# Calculated maximum atomic spin moments of crystals of space group Fm-3m

The maximum atomic spin moments shown here for 19 crystals of space group Fm-3m come from PBEsol calculations run in GPAW. The mean atomic mass is taken from the formula rather than from the calculations.

| crystal | max. spin moment of an atom (μB) | mean atomic mass (u) |
|---|---|---|
| FeW3 | 1.8 | 152 |
| MnW3 | 0.8 | 152 |
| La2MnGa6 | 2.5 | 83 |
| AlRu3 | 0.9 | 83 |
| TaFePb2O6 | 4.0 | 75 |
| Fe3Sn | 2.5 | 72 |
| FePb2TeO6 | 3.6 | 69 |
| Cs3CeF6 | 0.9 | 65 |
| Ba2FePbO6 | 2.8 | 63 |
| FeCu7 | 2.4 | 63 |
| Rb3CeF6 | 0.9 | 51 |
| Sr2CrWO6 | 2.1 | 51 |
| La2TiCoO6 | 0.9 | 48 |
| Rb2MnAgF6 | 3.7 | 45 |
| CaLaNi2O6 | 0.3 | 39 |
| Rb2KFeF6 | 4.1 | 38 |
| Rb2KCrF6 | 2.7 | 38 |
| K3CeF6 | 0.9 | 37 |
| Na3CeF6 | 0.8 | 32 |

In this table, the mean atomic mass and the maximum atomic spin moment don't seem to be related in any clear way. The 3 crystals that contain lead have a mean maximum atomic spin moment of 3.5 μB, the others one of 1.8 μB.